Calculated volume per atom, density and band gap (method r2SCAN, code VASP) are tabulated for 8 crystals that contain calcium. No calculation is involved in the mean atomic mass. It is fixed by the formula.

\begin{tabular}{lrrrr}
\hline
crystal & volume per atom (Å³) & density (g/cm³) & mean atomic mass (u) & band gap (eV) \\
\hline
CaY2Te4 (P2/m) & 35.0 & 4.941 & 104 & 0.974 \\
SrCa2Te3 (C2/m) & 34.3 & 4.441 & 92 & 2.020 \\
Ca2La (cubic Laves) & 44.2 & 2.740 & 73 & 0.000 \\
CaSe2 (I4/mmm) & 27.7 & 3.959 & 66 & 0.593 \\
Ca7La (P-6m2) & 42.6 & 2.043 & 52 & 0.000 \\
BaCaScTaO6 (F-43m) & 13.5 & 6.144 & 50 & 3.659 \\
CaP3 (C2/m) & 20.3 & 2.725 & 33 & 0.000 \\
CaC6 (Pm-3m) & 9.0 & 2.943 & 16 & 0.000 \\
\hline
\end{tabular}

Where the band gap is larger, the density is usually higher too. SrCa2Te3 and CaY2Te4 do not follow this: SrCa2Te3 has the larger band gap (2.020 eV against 0.974 eV), but its density is lower (4.441 g/cm³ against 4.941 g/cm³).